**Calculated values of bulk modulus, volume per atom, transverse speed of sound and longitudinal speed of sound for crystals of space group P-43m**

We calculated the bulk modulus, volume per atom, transverse speed of sound and longitudinal speed of sound of 19 crystals of space group P-43m with PET-OMat-S, using UPET, and collect the results in the table below.

```
crystal	bulk modulus (GPa)	volume per atom (Å³)	transverse speed of sound (km/s)	longitudinal speed of sound (km/s)
V3MnFe4Co4Si4	225	11.18	3.71	7.03
Mn8Co4Si3Ge	200	11.33	3.76	6.72
V4Co4Si3Sn	174	14.01	3.68	6.74
V4Ni4Si3Sn	153	14.45	3.46	6.40
Zr3TiCo4Sb4	133	18.48	3.15	5.51
Mg4MoN4	129	12.84	4.68	8.08
Al4P3N	99	17.74	4.66	8.26
LuY3Ni4Sb4	93	21.15	2.81	4.77
Ga3BP4	90	18.25	3.88	6.56
Si3P4	71	18.80	4.65	7.48
Ga3InP4	69	22.21	3.15	5.45
Si3As4	55	22.09	3.12	5.13
Cd4SeS3	50	27.05	1.90	3.92
ZnCd3Se4	46	28.23	1.84	3.64
ZnHg3Se4	45	28.88	1.54	3.08
Si3Sb4	43	28.64	2.24	3.99
Sn3As4	37	29.12	2.29	3.74
GaIn3Sb4	37	34.86	1.85	3.38
Na3CaYSe4	34	31.41	1.77	3.92
```

The bulk modulus and the volume per atom are inversely correlated: where the bulk modulus is higher, the volume per atom is usually smaller. This trend is not without exceptions. V4Ni4Si3Sn has a higher bulk modulus than Mg4MoN4 (153 GPa against 129 GPa), yet its volume per atom is larger (14.45 Å³ against 12.84 Å³). The mean volume per atom is 13.21 Å³ among the 3 crystals that contain vanadium and 23.19 Å³ among the remaining ones.